Results: elastic constant C13 and Debye temperature of crystals that contain titanium

Listed below are 16 crystals that contain titanium and their elastic constant C13 and Debye temperature, each computed in UPET 0.3.1 with PET-OMat-S.

```json
[
  {"crystal": "TiAl2Cu", "structure": "R3m", "C13 (GPa)": 48.0, "elastic Debye temperature (K)": 391},
  {"crystal": "TiAl4Ag2Mo", "structure": "P4/mmm", "C13 (GPa)": 97.1, "elastic Debye temperature (K)": 320},
  {"crystal": "Ti3Cr3Al2C4", "structure": "P3m1", "C13 (GPa)": 101.1, "elastic Debye temperature (K)": 691},
  {"crystal": "TiFe3", "structure": "P4/mmm", "C13 (GPa)": 105.9, "elastic Debye temperature (K)": 457},
  {"crystal": "Sr2TiCrO6", "structure": "P4/mmm", "C13 (GPa)": 106.8, "elastic Debye temperature (K)": 612},
  {"crystal": "TiMoSi2", "structure": "R-3m", "C13 (GPa)": 114.2, "elastic Debye temperature (K)": 344},
  {"crystal": "TiCrSiC", "structure": "R3m", "C13 (GPa)": 121.7, "elastic Debye temperature (K)": 374},
  {"crystal": "ZrTi2MnO6", "structure": "R3", "C13 (GPa)": 124.8, "elastic Debye temperature (K)": 516},
  {"crystal": "ZrTiWC2", "structure": "R3m", "C13 (GPa)": 125.2, "elastic Debye temperature (K)": 511},
  {"crystal": "Hf3Ti3N4", "structure": "R32", "C13 (GPa)": 129.1, "elastic Debye temperature (K)": 491},
  {"crystal": "Hf2TiMoN4", "structure": "I4/mmm", "C13 (GPa)": 132.7, "elastic Debye temperature (K)": 484},
  {"crystal": "TiTaMo", "structure": "P3m1", "C13 (GPa)": 136.9, "elastic Debye temperature (K)": 282},
  {"crystal": "TiTaNb2N4", "structure": "P4/mmm", "C13 (GPa)": 146.8, "elastic Debye temperature (K)": 496},
  {"crystal": "TiNiRuW", "structure": "P4mm", "C13 (GPa)": 166.6, "elastic Debye temperature (K)": 357},
  {"crystal": "TiCo2W", "structure": "P4/mmm", "C13 (GPa)": 187.9, "elastic Debye temperature (K)": 321},
  {"crystal": "TiNbVN3", "structure": "P3m1", "C13 (GPa)": 215.3, "elastic Debye temperature (K)": 672}
]
```

Of the crystals listed, TiNbVN3 has the highest elastic constant C13, 215.3 GPa, and TiAl2Cu has the lowest elastic constant C13, 48.0 GPa. No clear relation between elastic constant C13 and Debye temperature is apparent in this table. Averaged over the 3 crystals that contain aluminium, the elastic constant C13 is 82.1 GPa. For the remaining crystals the mean is 139.5 GPa.

Whether each of these crystals can be synthesised is not established by such calculations. Some are known only as hypothetical structures.